Crystals of space group P3m1: calculated effective electron mass and effective hole mass

For 9 crystals of space group P3m1, the effective electron mass and effective hole mass were calculated with PBE using GPAW 26.7.0, and the values are given below. The structures used here had been relaxed beforehand with PBEsol. The mean atomic mass is included for reference and follows from the formula rather than from the calculations.

\begin{tabular}{lrrr}
\hline
crystal & mean atomic mass (u) & electron mass (mₑ) & hole mass (mₑ) \\
\hline
MgZnPbS3 & 65.5 & 0.3 & 0.40 \\
LaLuO3 & 72.4 & 1.2 & 1.19 \\
Al2SbAs & 62.7 & 0.1 & 0.25 \\
TiSi4C5 & 22.0 & 1.1 & 0.75 \\
AlGaInN3 & 42.3 & 0.2 & 0.49 \\
ScAlN2 & 25.0 & 1.1 & 3.05 \\
Al2GaBN4 & 23.8 & 0.3 & 0.66 \\
MgBeCdS3 & 40.3 & 0.2 & 0.53 \\
Mg4SiGeO8 & 23.3 & 0.4 & 3.50 \\
\hline
\end{tabular}

The largest effective electron mass in the table is found for LaLuO3 (1.2 mₑ), the smallest for Al2SbAs (0.1 mₑ). Crystals with a larger effective hole mass tend to have a larger effective electron mass as well. Against the trend, a larger effective hole mass is found for MgBeCdS3 than for MgZnPbS3 (0.53 mₑ and 0.40 mₑ), whereas the effective electron mass of MgBeCdS3 is smaller: 0.2 mₑ, compared with 0.3 mₑ. Mg4SiGeO8 and LaLuO3 also depart from the tendency. Although a larger effective hole mass is obtained for Mg4SiGeO8 (3.50 mₑ, compared with 1.19 mₑ for LaLuO3), its effective electron mass of 0.4 mₑ is smaller than the 1.2 mₑ found for LaLuO3.